## Summary of mean nearest-neighbour distance and density for crystals of space group Cm

We calculated the mean nearest-neighbour distance and density of 8 crystals of space group Cm with PBEsol, using VASP, and the results are given below.

```
crystal     mean nearest-neighbour distance (Å)  density (g/cm³)
Sn2TeSe                                    3.00              6.4
In2Ag2Bi                                   2.98              9.7
Ge3PbTe4                                   2.88              6.9
Pt4Si3Ge                                   2.43             12.8
Zn3Cd2SeS4                                 2.37              4.8
Si7GeSnC3                                  2.04              3.9
MgZn2SnO4                                  2.00              5.4
B6AsN5                                     1.61              4.1
```

- The smallest mean nearest-neighbour distance in the table belonged to B6AsN5 (1.61 Å), the largest to Sn2TeSe (3.00 Å).
- On the whole, the density rose with the mean nearest-neighbour distance, though not in every case.
- One exception was Sn2TeSe: its mean nearest-neighbour distance was larger than that of Pt4Si3Ge (3.00 Å against 2.43 Å), yet its density was lower (6.4 g/cm³ against 12.8 g/cm³).